Calculated lattice parameter b, formation energy and lattice parameter a of crystals of space group Fddd that contain carbon

The following table holds calculated values. It gives the lattice parameter b, formation energy and lattice parameter a for 18 crystals of space group Fddd that contain carbon. The calculations used PBE in VASP 6.6.1. The column for mean atomic mass needs no calculation. It is taken from the chemical formula.

```
crystal  mean atomic mass (u)  b (Å)  formation energy (eV/atom)  a (Å)
TmFe2C2                 60.93  8.328                       −0.29  5.938
ErFe2C2                 60.59  8.352                       −0.28  5.930
TmMn2C2                 60.57  8.279                       −0.30  6.207
DyMn2C2                 59.28  8.348                       −0.29  6.191
SmCo2C2                 58.45  8.774                       −0.15  5.902
NdNi2C2                 57.13  8.973                        0.04  5.878
SmMn2C2                 56.85  8.465                       −0.24  6.171
PrCo2C2                 56.56  8.905                       −0.10  5.889
PrNi2C2                 56.46  9.014                        0.05  5.881
PrMn2C2                 54.96  8.571                       −0.18  6.165
SrNi2C2                 45.81  9.165                        0.26  5.890
YFe2C2                  44.92  8.408                       −0.28  5.930
ScCr2C2                 34.59  8.169                       −0.26  6.493
BaC8                    25.94  8.652                       −0.20  4.993
CsC8                    25.44  8.614                       −0.17  4.973
RbC8                    20.17  8.619                       −0.15  4.976
KC8                     15.02  8.624                       −0.15  4.979
NaC8                    13.23  8.635                       −0.10  4.985
```

No crystal in the table has a lattice parameter b above that of SrNi2C2, which is 9.165 Å. None has a lattice parameter b below that of ScCr2C2, which is 8.169 Å. Crystals with a larger lattice parameter b mostly have a higher formation energy as well.

Compare DyMn2C2 with ScCr2C2. The lattice parameter b is larger for DyMn2C2 (8.348 Å against 8.169 Å). The formation energy is lower for DyMn2C2 (−0.29 eV/atom against −0.26 eV/atom). This runs against the tendency. BaC8 and RbC8 form another exception. BaC8 has the larger lattice parameter b, at 8.652 Å against 8.619 Å. Yet its formation energy is lower, at −0.20 eV/atom against −0.15 eV/atom. Going down the group in NaC8 8.635 Å, KC8 8.624 Å, RbC8 8.619 Å, CsC8 8.614 Å, the lattice parameter b decreases step by step. The mean lattice parameter b is 9.051 Å for the 3 crystals that contain nickel. It is 8.516 Å for all other crystals.